The effective hole mass, mean nearest-neighbour distance and minimum direct gap of crystals that contain oxygen from calculation

Calculations with VASP at the PBEsol level supply the effective hole mass, mean nearest-neighbour distance and minimum direct gap of the 13 crystals that contain oxygen assembled in the table.

| crystal | hole mass (mₑ) | mean nearest-neighbour distance (Å) | minimum direct gap (eV) |
|---|---|---|---|
| TaVO5 (Pm) | 1.948 | 1.8190 | 1.323 |
| KAgSiO3 (C2/c) | 1.174 | 1.8885 | 1.645 |
| ZrZn2GeO6 (R3) | 3.506 | 1.9376 | 3.134 |
| AlInO3 (P6_3/mmc) | 1.440 | 1.9404 | 2.595 |
| YTaO4 (P2/c) | 1.855 | 1.9781 | 4.386 |
| LaSb3O8 (Cm) | 2.139 | 2.0259 | 2.281 |
| Sr3Ga2O6 (I4/mmm) | 1.074 | 2.0707 | 1.974 |
| HfTi2Pb3O9 (P-3m1) | 0.453 | 2.0956 | 2.180 |
| ZrHfPb2O6 (R3m) | 0.838 | 2.1078 | 2.970 |
| SrTiSnPbO6 (P4/mmm) | 1.211 | 2.1390 | 2.347 |
| Ba3Nb2PbO9 (P6_3/mmc) | 0.996 | 2.1552 | 2.828 |
| LaLuO3 (R-3c) | 0.907 | 2.1978 | 3.822 |
| YClO (P4/nmm) | 0.930 | 2.4890 | 4.856 |

The data suggest that the mean nearest-neighbour distance is generally smaller in crystals whose effective hole mass is larger. A counterexample is provided by LaSb3O8, whose effective hole mass is larger than that of KAgSiO3 (2.139 mₑ against 1.174 mₑ) while its mean nearest-neighbour distance is larger (2.0259 Å against 1.8885 Å). The largest mean nearest-neighbour distance in the set belongs to YClO (2.4890 Å), and the smallest to TaVO5 (1.8190 Å).